We calculated density and volume per atom for 10 crystals that contain thallium with PET-OMat-S in UPET, and the results are collected in the table below.

```
crystal	structure	density (g/cm³)	volume per atom (Å³)
YTlAu2	Heusler	12.741	22.39
Tl3Au	Pm-3n	11.902	28.26
Tl3Ru	P4_2/mnm	11.840	25.04
Ti3TlC	Pm-3m	7.744	15.44
InTlS2	P6_3/mmc	6.420	24.79
Tl3AsS3	R3m	6.351	29.29
Mg2InTl	F-43m	5.930	25.75
AlInTlAs3	Cm	5.622	28.10
Li2MgTl	Heusler	5.246	19.19
Mg2AlTl	F-43m	5.111	22.74
```

We could not find any clear link between volume per atom and density in these results. The relation we use is simple. Divide the mean atomic mass (in u) by the volume per atom (in Å³) and multiply by 1.6605, which gives the density in g/cm³. YTlAu2 comes out on top for density with 12.741 g/cm³, while Mg2AlTl sits at the bottom with 5.111 g/cm³.